## Crystals that contain calcium: band gaps

This table holds calculated values of the band gaps for 7 crystals that contain calcium. The calculations were done in the unnamed plane-wave code at the HSE06+D3(BJ)-ATM level. The crystal structures were not relaxed with the same method. That step had already been done with r2SCAN. The mean atomic mass is not a calculated result. It follows directly from the chemical formula.

| crystal | structure | band gap (eV) | mean atomic mass (u) |
|---|---|---|---|
| Ca3SiTe | P-6m2 | 0.616 | 55.2 |
| Ca3SiSe | P3m1 | 1.446 | 45.5 |
| Ca3SiS | P3m1 | 1.438 | 36.1 |
| CaTiO3 | R3m | 3.853 | 27.2 |
| CaTiO3 | P4mm | 3.768 | 27.2 |
| CaTiO3 | cubic perovskite | 3.394 | 27.2 |
| CaTiO3 | Amm2 | 3.793 | 27.2 |

Among these crystals, CaTiO3 (R3m) has the largest band gap, at 3.853 eV, and Ca3SiTe the smallest band gap, at 0.616 eV. There is a general tendency for the mean atomic mass to be lower in crystals whose band gap is larger. Not every pair follows this. Although Ca3SiSe has a larger band gap than Ca3SiS (1.446 eV against 1.438 eV), its mean atomic mass is higher (45.5 u against 36.1 u). For the 4 crystals that contain oxygen, the mean band gap comes to 3.702 eV. The remaining crystals average 1.167 eV.